Films with (110) faces: work function and mean nearest-neighbour distance

Below you'll find the work function and mean nearest-neighbour distance of 12 films with (110) faces. Everything was calculated in the unnamed code at the PBEsol level.

| crystal | crystal structure | film | work function (eV) | mean nearest-neighbour distance (Å) |
|---|---|---|---|---|
| Ag2O3(110) | Fdd2 | 8.1 Å | 5.509 | 1.875 |
| NiSi(110) | Pnma | 4.2 Å | 4.918 | 2.259 |
| MnCo2Si(110) | Heusler | 7.9 Å | 4.895 | 2.349 |
| WMoSi4(110) | Imma | 3.9 Å | 4.945 | 2.404 |
| Al5Fe3(110) | P4/mmm | 4.1 Å | 4.512 | 2.484 |
| AlPd(110) | P2_13 | 6.9 Å | 4.604 | 2.506 |
| TiTaAlSi3(110) | – | 8 Å, Al at the surface | 4.343 | 2.527 |
| Ta2RuW(110) | P4/mmm | 4.5 Å | 4.534 | 2.576 |
| Al2CuAg(110) | Pmmm | 6.1 Å | 4.466 | 2.598 |
| W6Mo(110) | C2/m | 13.0 Å | 4.630 | 2.645 |
| La3Sc2InCu6(110) | – | 7 Å, Sc at the surface | 3.005 | 2.817 |
| PbS(110) | rock salt | 18.8 Å | 4.193 | 2.842 |

Crystals with a larger mean nearest-neighbour distance mostly have a smaller work function. W6Mo(110) and Al5Fe3(110) don't follow the trend. The mean nearest-neighbour distance of W6Mo(110) is 2.645 Å, that of Al5Fe3(110) 2.484 Å, yet W6Mo(110) has the larger work function: 4.630 eV against 4.512 eV. PbS(110) has the largest mean nearest-neighbour distance here, 2.842 Å. At the other end is Ag2O3(110), with 1.875 Å.